### Computed values of elastic constant C44, Young's modulus, lattice parameter a and density for crystals of space group P-3m1 that contain boron

Listed below are the elastic constant C44, Young's modulus, lattice parameter a and density of 7 crystals of space group P-3m1 that contain boron. None of the values is taken from experiment: each was calculated with PET-OMat-S, with UPET 0.3.1 used for the runs.

| crystal | C44 (GPa) | Young's modulus (GPa) | a (Å) | density (g/cm³) |
|---|---|---|---|---|
| Zr4BS2N | 120.2 | 241 | 3.444 | 5.98 |
| Zr4In2BO | 51.3 | 108 | 3.435 | 6.82 |
| Zr2BC | 157.6 | 283 | 3.497 | 6.16 |
| Hf4In2BO | 60.0 | 135 | 3.391 | 11.04 |
| Ti4BS2N | 145.2 | 274 | 3.230 | 4.57 |
| Hf4BS2N | 125.1 | 258 | 3.411 | 10.97 |
| Co3B | 88.8 | 170 | 2.571 | 8.12 |

Without a single exception, each crystal occupies the same rank in elastic constant C44 as in Young's modulus. At one end of the range lies Zr2BC, whose elastic constant C44 of 157.6 GPa is the highest in the table. At the other end lies Zr4In2BO, with 51.3 GPa.